Minimum direct gaps of crystals with the rock-salt structure

We calculate the minimum direct gaps of 10 crystals with the rock-salt structure with PBE, using PySCF, and collect the results below. Before these runs, r2SCAN relaxes each crystal structure. The mean atomic mass does not come from the calculations. It follows directly from the formula.

| crystal | minimum direct gap (eV) | mean atomic mass (u) |
|---|---|---|
| MgO | 4.726 | 20.15 |
| CaS | 3.560 | 36.07 |
| LiBr | 4.947 | 43.42 |
| SrS | 3.336 | 59.84 |
| BaS | 2.425 | 84.70 |
| GeTe | 0.252 | 100.11 |
| SrTe | 2.437 | 107.61 |
| BaSe | 2.302 | 108.15 |
| PbS | 0.301 | 119.63 |
| BaTe | 1.999 | 132.47 |

A larger minimum direct gap usually goes with a lower mean atomic mass in this set. Compare BaSe and GeTe. The minimum direct gap of BaSe is larger, 2.302 eV against 0.252 eV, yet its mean atomic mass of 108.15 u is higher than the 100.11 u of GeTe. LiBr tops the table in minimum direct gap with 4.947 eV. GeTe sits at the bottom with 0.252 eV.